# A table of calculated band gap, density and mean nearest-neighbour distance for crystals that contain sulfur

For 7 crystals that contain sulfur, the band gap, density and mean nearest-neighbour distance were computed at the PBEsol level with GPAW. The values are given in the table.

```
crystal,structure,band gap (eV),density (g/cm³),mean nearest-neighbour distance (Å)
Sn4Pb4Te3SeS4,R3m,0.00,7.1,2.928
KInS2,R-3m,1.97,3.9,2.768
CdHg2Te2S,Imm2,0.00,7.1,2.688
AgBiS2,Amm2,0.00,7.2,2.619
CdHgS2,Pca2_1,0.30,6.2,2.526
GaCd2AuS4,I-42m,0.29,5.6,2.385
AlGaTeS2,P4_3,2.20,3.8,2.345
```

The extremes of the density were 7.2 g/cm³ for AgBiS2 and 3.8 g/cm³ for AlGaTeS2. Across the table, the density mostly decreased where the band gap increased. The comparison of CdHgS2 with GaCd2AuS4 ran counter to this: a band gap of 0.30 eV against 0.29 eV came with a density of 6.2 g/cm³ against 5.6 g/cm³, so the density of CdHgS2 was higher.

PBEsol typically underestimates band gaps relative to measurement.